**Point defects in crystals that contain gallium: outward shift of the neighbours and maximum shift of a host atom**

The table lists 14 point defects in crystals that contain gallium with their outward shift of the neighbours and maximum shift of a host atom. All values come from SevenNet-0 calculations run in SevenNet.

| crystal | crystal structure | defect | mean outward shift of neighbours (Å) | max. shift of a host atom (Å) |
|---|---|---|---|---|
| AlGa5P6 | P3m1 | P-on-Ga antisite (site 2 of 5), cell of 36 atoms | -0.038 | 0.04 |
| YAl2GaN4 | P-42m | Ga-on-Al antisite, cell of 32 atoms | 0.070 | 0.07 |
| Ga2AsP | P3m1 | Ga-on-P antisite (site 2 of 3), cell of 36 atoms | 0.093 | 0.10 |
| Sc3GaIn3N7 | R3m | N vacancy (site 2 of 7), cell of 41 atoms | 0.032 | 0.14 |
| Ga4In3Sb4As3 | R3m | In-on-As antisite (next to 4 Ga), cell of 42 atoms | 0.143 | 0.15 |
| AlGaIn2N4 | P3m1 | In-on-Ga antisite, cell of 32 atoms | 0.136 | 0.18 |
| ScAl2GaO6 | R3 | Al vacancy (site 1 of 2), cell of 39 atoms | 0.199 | 0.25 |
| Al2GaInO6 | R3 | Al vacancy (site 2 of 2), cell of 39 atoms | 0.223 | 0.27 |
| Ga2CdTe4 | I-4 | Te-on-Ga antisite (site 2 of 2), cell of 35 atoms | 0.283 | 0.29 |
| GaB6As | C2 | B vacancy (site 12 of 12), cell of 31 atoms | -0.082 | 0.40 |
| ScAlGa4As6 | Cm | As vacancy (site 4 of 6), cell of 35 atoms | -0.592 | 0.69 |
| GaAl3N4 | Cm | Ga vacancy, −2.25% biaxial strain in the (001) plane, cell of 31 atoms | 0.382 | 0.76 |
| GaCuSiSe4 | I-4 | Si vacancy, cell of 34 atoms | -0.463 | 0.78 |
| ScGa3O6 | P-3m1 | O vacancy (next to 1 Ga and 3 Sc), cell of 29 atoms | -0.136 | 0.87 |

In the table, the Ga vacancy in GaAl3N4 has the largest outward shift of the neighbours. That value is 0.382 Å. At the other end sits the As vacancy in ScAlGa4As6, with -0.592 Å. Now compare the maximum shift of a host atom with the outward shift of the neighbours. In this table there is no clear relation between them.